We calculated density, mean nearest-neighbour distance and formation energy for 13 crystals of four elements with PBEsol in the unnamed plane-wave code, and the results are collected in the table below. The mean atomic mass in the table is not a calculated result. It follows directly from the formula.

| crystal | density (g/cm³) | mean atomic mass (u) | mean nearest-neighbour distance (Å) | formation energy (eV/atom) |
|---|---|---|---|---|
| GdY3Sc4O12 (Pm) | 5.454 | 39.8 | 2.11 | -3.6264 |
| AlInS2O (C2) | 4.560 | 44.4 | 2.16 | -1.1955 |
| HfNbAl3C4 (P-6m2) | 6.518 | 44.5 | 2.07 | -0.4168 |
| KLaMoO4 (P4/nmm) | 5.531 | 48.3 | 2.13 | -2.4245 |
| VPbN2F2 (Pm) | 6.466 | 54.0 | 1.96 | -0.9870 |
| HfW2SnS8 (C2/m) | 6.120 | 76.8 | 2.43 | -0.7655 |
| ZrHfSiC (Pmc2_1) | 9.131 | 77.5 | 2.34 | -0.4955 |
| TaAlNiCu (P4mm) | 10.388 | 82.5 | 2.52 | -0.2789 |
| NiAg2GeSe4 (Pmn2_1) | 6.014 | 82.9 | 2.37 | -0.1218 |
| Pd2Pt2Si3Ge (Pm) | 10.474 | 95.0 | 2.43 | -0.6324 |
| Y3Sc2InSb6 (P3m1) | 6.134 | 100.2 | 2.97 | -0.8658 |
| CuAg3Pd2Sn2 (Amm2) | 10.495 | 104.7 | 2.79 | -0.1769 |
| Ta4GaTe4Se4 (F-43m) | 8.452 | 124.6 | 2.55 | -0.5937 |

Of all the crystals listed, Y3Sc2InSb6 has the largest mean nearest-neighbour distance (2.97 Å) and VPbN2F2 the smallest (1.96 Å). Sorting by mean atomic mass mostly sorts by mean nearest-neighbour distance as well: crystals with a higher mean atomic mass generally show a larger mean nearest-neighbour distance. Compare VPbN2F2 with AlInS2O: VPbN2F2 has the higher mean atomic mass, 54.0 u against 44.4 u, and still its mean nearest-neighbour distance is smaller, 1.96 Å against 2.16 Å.